## Crystals of space group P3m1: minimum direct gaps

Calculations with G0W0@PBE in ABINIT gave the minimum direct gaps of 8 crystals of space group P3m1, which are collected in the table. Structural relaxation had been carried out earlier with PBE, not with the method of these calculations. The mean atomic mass requires no calculation of the kind described here. It is fixed by the formula.

```
crystal	mean atomic mass (u)	minimum direct gap (eV)
SrGaSnH	69.27	0.789
InAlN2	42.45	1.532
K2Sn2SbP	78.06	0.424
Zn3Se2S	64.36	1.920
Al3Sb2As	66.56	0.802
GaInAsP	72.61	0.558
MgZn2O3	33.84	2.495
Cd2HgSeS2	94.75	0.652
```

In general, the minimum direct gap is smaller where the mean atomic mass is higher. An exception is found in Zn3Se2S and InAlN2: the mean atomic mass of Zn3Se2S is higher (64.36 u against 42.45 u), but its minimum direct gap of 1.920 eV is larger than the 1.532 eV of InAlN2. Of all entries, MgZn2O3 has the largest minimum direct gap (2.495 eV) and K2Sn2SbP the smallest (0.424 eV).